## Calculated mean nearest-neighbour distance and density of crystals of space group P-3m1 that contain tin

Calculations with r2SCAN, run in VASP, supply the mean nearest-neighbour distance and density of the 10 crystals of space group P-3m1 that contain tin in the table. The formula alone determines the mean atomic mass, so this column is not a calculated result.

```
crystal     mean atomic mass (u)  mean nearest-neighbour distance (Å)  density (g/cm³)
CoCuSn2                       90                               2.5623             8.49
SnSiO4                        35                               1.7282             2.67
Sn2PbTe3                     138                               3.2006             6.90
Sc9InSn2B3                    53                               2.5226             4.31
GeSn2Se3                      91                               2.9175             5.97
SnPb2Se3                     128                               3.0525             7.41
Ag5AuSn6                     121                               2.8270             8.68
K2SnF6                        35                               2.1505             3.78
LiAuSn2                      110                               2.7563             8.09
Co5AuSn6                     100                               2.5207             9.26
```

On the whole, the mean atomic mass grows with the mean nearest-neighbour distance: where the mean nearest-neighbour distance is larger, the mean atomic mass is mostly higher too. One exception involves CoCuSn2 and Co5AuSn6. Although CoCuSn2 has the larger mean nearest-neighbour distance, with 2.5623 Å against 2.5207 Å, its mean atomic mass of 90 u is lower than that of Co5AuSn6, 100 u. The comparison of GeSn2Se3 with LiAuSn2 gives a further counterexample. Here GeSn2Se3 has the larger mean nearest-neighbour distance (2.9175 Å against 2.7563 Å), and its mean atomic mass nonetheless is lower (91 u against 110 u). Sc9InSn2B3 and Co5AuSn6 have nearly the same mean nearest-neighbour distance, 2.5226 Å and 2.5207 Å, but their mean atomic mass differs clearly: 53 u against 100 u. SnSiO4 has the smallest mean nearest-neighbour distance of the set and Sn2PbTe3 the largest, with 1.7282 Å and 3.2006 Å.